In Quantum ESPRESSO 7.5, with PBEsol, the maximum atomic spin moment and distance to the site's neighbours were calculated for 19 point defects in crystals that contain oxygen, and the table reports the results.

| crystal | crystal structure | defect | max. spin moment of an atom (μB) | mean distance to neighbours (Å) |
|---|---|---|---|---|
| BaAlBO3F2 | P-62c | K-doped, cell of 48 atoms | 0.04 | 2.951 |
| BaSrVSbO6 | F-43m | La-doped, cell of 40 atoms | 1.59 | 2.755 |
| Sr2ZrTiO6 | I4/m | P-doped, cell of 40 atoms | 0.32 | 2.398 |
| NbFeO4 | Cmmm | Cl-doped, +2% biaxial strain in the (001) plane, cell of 24 atoms | 3.57 | 2.331 |
| Si3GeO8 | P-4 | As-doped, cell of 24 atoms | 0.32 | 2.325 |
| TiZnO3 | R3c | Au-doped, cell of 40 atoms | 0.41 | 2.284 |
| In2O3 | R-3c | 25% Cd | 0.17 | 2.270 |
| NaCrO2 | R-3m | F-doped, cell of 28 atoms | 2.59 | 2.237 |
| MgO | rock salt | Pd-doped, cell of 54 atoms | 1.16 | 2.212 |
| InGaZnO4 | R3m | Hg-doped, cell of 28 atoms | 0.19 | 2.141 |
| AlInCu2O4 | P-6m2 | 12.5% N | 0.39 | 1.955 |
| BaSrTi2O6 | Amm2 | 16.7% N | 0.52 | 1.949 |
| LaAlO3 | Cmcm | Ge-doped, cell of 30 atoms | 0.15 | 1.888 |
| MgCu2O3 | Pmmn | 12.5% Fe | 2.70 | 1.863 |
| SiO2 | C2 | F-doped, cell of 36 atoms | 0.14 | 1.853 |
| SnSiO4 | Cmmm | N-doped, cell of 24 atoms | 0.50 | 1.784 |
| NaNO3 | R-3c | 25% Ge | 0.27 | 1.705 |
| ZnWO4 | F-43m | 12.5% V | 0.20 | 1.704 |
| Li2SiO3 | Cmc2_1 | B-doped, cell of 36 atoms | 0.30 | 1.481 |

The maximum atomic spin moment ranges from 0.04 μB for K-doped BaAlBO3F2 to 3.57 μB for Cl-doped NbFeO4. The maximum atomic spin moment gives no clear indication of the distance to the site's neighbours here.